For 12 films that contain nickel, the density of states near the Fermi level and maximum atomic spin moment were obtained from r2SCAN calculations in the unnamed plane-wave code and are collected in the following table. All calculations were performed on geometries previously relaxed with PBE.

```
crystal              crystal structure                     film  DOS within 0.2 eV of the Fermi level (states/eV per atom)  max. spin moment of an atom (μB)
Ni2PtRu(100)                         –   9 Å, Ru at the surface                                                       1.09                              1.70
NiPt(101)                       P4/mmm                   13.0 Å                                                       0.88                              1.15
Co5Ni2(0001)                         –  14 Å, Ni at the surface                                                       0.86                              1.98
Ni6PtGe(111)                         –   8 Å, Ge at the surface                                                       0.83                              0.78
Fe5Ni4Pt(110)                     Pmmm                    6.3 Å                                                       0.81                              3.22
CoNiPt(11-20)                     P3m1                    6.6 Å                                                       0.79                              2.18
NiCu3Pt2(10-10)                  P-3m1                    4.7 Å                                                       0.78                              0.93
NiMoSi(110)               half-Heusler                    9.9 Å                                                       0.75                              1.03
Fe2CoNi(100)                      Imm2                    4.9 Å                                                       0.74                              3.09
FeNi(101)                       P4/mmm                    8.2 Å                                                       0.74                              3.12
Nb2Ni5Mo3Si5(110)                    –  10 Å, Nb at the surface                                                       0.61                              1.10
Al3Ni2Pt2Ru3(11-20)                  –   8 Å, Ru at the surface                                                       0.56                              0.62
```

Of all entries, Fe5Ni4Pt(110) shows the largest maximum atomic spin moment (3.22 μB) and Al3Ni2Pt2Ru3(11-20) the smallest (0.62 μB). Within this set, the density of states near the Fermi level and the maximum atomic spin moment appear to be unrelated.